## Computed Poisson's ratio, density and transverse speed of sound for crystals that contain tin

The table below lists the Poisson's ratio, density and transverse speed of sound of 12 crystals that contain tin, calculated with PET-OMat-S in UPET.

```
crystal	Poisson's ratio	density (g/cm³)	transverse speed of sound (km/s)
InAgAu2Sn4 (P2/m)	0.434	8.76	0.872
CuAuPdSn (Pmm2)	0.421	12.01	1.275
InAg6Sn (Pmm2)	0.400	9.25	1.276
CuAu2Pt3Sn6 (P-3m1)	0.389	11.29	1.396
AgPd2Sn (P4/mmm)	0.378	10.57	1.747
CuPdSn8 (C222)	0.349	7.45	1.445
MgZnSn (half-Heusler)	0.349	5.13	1.643
ZnCuAgSnSe4 (P1)	0.335	5.47	1.856
Th5Sn3 (P6_3/mcm)	0.302	10.07	1.772
Zr2HfSn3N8 (C2/m)	0.273	7.19	3.565
SiGe3Sn2 (P3m1)	0.238	4.92	2.551
Si9GeSn2 (Cm)	0.234	3.40	3.693
```

Among these crystals, Si9GeSn2 has the lowest density (3.40 g/cm³) and CuAuPdSn the highest (12.01 g/cm³). Compare the density and Poisson's ratio columns: a higher density tends to go with a higher Poisson's ratio.

Not every pair follows this. For CuAu2Pt3Sn6 and InAgAu2Sn4 the density is 11.29 g/cm³ and 8.76 g/cm³, and the Poisson's ratio is 0.389 and 0.434, so CuAu2Pt3Sn6 has the higher density but the lower Poisson's ratio. Take one more pair, Th5Sn3 and CuPdSn8. The density is 10.07 g/cm³ for Th5Sn3 and 7.45 g/cm³ for CuPdSn8, so Th5Sn3 has the higher density. Still, the Poisson's ratio of Th5Sn3 (0.302) is lower than that of CuPdSn8 (0.349).